The following table holds results for 14 crystals that contain iodine, namely their formation energy and volume per atom. These were computed with revPBE+D3(BJ) in CP2K 2026.2. The mean atomic mass is taken from the formula of each crystal and does not come from the calculations.

| crystal | mean atomic mass (u) | formation energy (eV/atom) | volume per atom (Å³) |
|---|---|---|---|
| Ag5PS4I2 (Amm2) | 79.36 | -0.30 | 22.96 |
| RbNaI2O8 (R-3m) | 40.85 | -0.36 | 18.14 |
| CsNaI2O8 (R-3m) | 44.81 | -0.37 | 19.40 |
| TlPI4 (Cmmm) | 123.83 | -0.46 | 39.45 |
| TlAsI4 (Cmmm) | 131.15 | -0.60 | 41.38 |
| TlSbI4 (Cmmm) | 138.96 | -0.69 | 45.47 |
| TlBiI4 (Cmmm) | 153.49 | -0.77 | 46.97 |
| Rb2SnPbI6 (P4/mmm) | 125.82 | -1.25 | 48.93 |
| Rb2GeSnIBr5 (Pmmm) | 88.87 | -1.35 | 37.36 |
| CsPbI2Br (Pmmm) | 134.76 | -1.40 | 45.51 |
| CsPbI2Br (P4/mmm) | 134.76 | -1.41 | 47.91 |
| Rb2SnPbIBr5 (Pmmm) | 102.33 | -1.41 | 41.86 |
| Rb2CdSnIBr5 (Pmmm) | 92.85 | -1.41 | 37.69 |
| Cs2LiInI6 (P4/mmm) | 114.90 | -1.42 | 42.59 |

The largest volume per atom in the table belongs to Rb2SnPbI6 (48.93 Å³), and the smallest to RbNaI2O8 (18.14 Å³). In this table, a higher mean atomic mass mostly goes along with a larger volume per atom. Rb2SnPbI6 and TlSbI4 are one counterexample. The mean atomic mass of TlSbI4 (138.96 u) is higher than that of Rb2SnPbI6 (125.82 u), but the volume per atom of TlSbI4 (45.47 Å³) is smaller than that of Rb2SnPbI6 (48.93 Å³). In the series TlPI4 39.45 Å³, TlAsI4 41.38 Å³, TlSbI4 45.47 Å³, TlBiI4 46.97 Å³, only one element changes, moving down a group of the periodic table, and the volume per atom rises at each step. If only the 4 crystals that contain lead are considered, the mean volume per atom is 46.05 Å³. The remaining crystals give a mean of 35.14 Å³. The calculations describe the crystals as given, but they do not establish that all of them can be made. Some have so far existed only on paper.